The table below gives the substitution energy and change in volume per atom for 9 strontium-doped crystals, all of them calculated with SevenNet-l3i5 in SevenNet.

```json
[
  {"crystal": "RbZn4As3", "crystal structure": "P4/mmm", "defect": "Sr-doped, cell of 32 atoms", "substitution energy (eV)": -0.872, "change in volume (%)": -2.731},
  {"crystal": "Ba4Ta2O9", "crystal structure": "P6_3/m", "defect": "Sr-doped, cell of 30 atoms", "substitution energy (eV)": -0.626, "change in volume (%)": -3.404},
  {"crystal": "CaSnO3", "crystal structure": "cubic perovskite", "defect": "Sr-doped, cell of 40 atoms", "substitution energy (eV)": -0.556, "change in volume (%)": 0.429},
  {"crystal": "BaRh2", "crystal structure": "cubic Laves", "defect": "Sr-doped, cell of 24 atoms", "substitution energy (eV)": -0.343, "change in volume (%)": -0.790},
  {"crystal": "Ca4AlBi", "crystal structure": "P4mm", "defect": "Sr-doped, cell of 24 atoms", "substitution energy (eV)": -0.164, "change in volume (%)": 1.015},
  {"crystal": "BaNb4O6", "crystal structure": "P4/mmm", "defect": "Sr-doped, cell of 44 atoms", "substitution energy (eV)": 0.166, "change in volume (%)": -0.600},
  {"crystal": "Ca2Sn", "crystal structure": "Pnma", "defect": "Sr-doped, cell of 24 atoms", "substitution energy (eV)": 0.195, "change in volume (%)": 1.308},
  {"crystal": "LaSn3", "crystal structure": "Cu3Au type", "defect": "Sr-doped, cell of 32 atoms", "substitution energy (eV)": 0.775, "change in volume (%)": 0.505},
  {"crystal": "AlN", "crystal structure": "rock salt", "defect": "Sr-doped, cell of 54 atoms", "substitution energy (eV)": 6.819, "change in volume (%)": 3.552}
]
```

I observe a general tendency for the change in volume per atom to be larger in crystals whose substitution energy is higher, with some exceptions. This does not hold for Sr-doped Ba4Ta2O9 and Sr-doped RbZn4As3. Although Sr-doped Ba4Ta2O9 has the higher substitution energy (-0.626 eV against -0.872 eV), its change in volume per atom (-3.404 %) is smaller than that of Sr-doped RbZn4As3 (-2.731 %). The mean change in volume per atom is -1.598 % among the 3 crystals that contain barium and 0.680 % among those that do not. In this set, the change in volume per atom is largest for Sr-doped AlN and smallest for Sr-doped Ba4Ta2O9, at 3.552 % and -3.404 % respectively.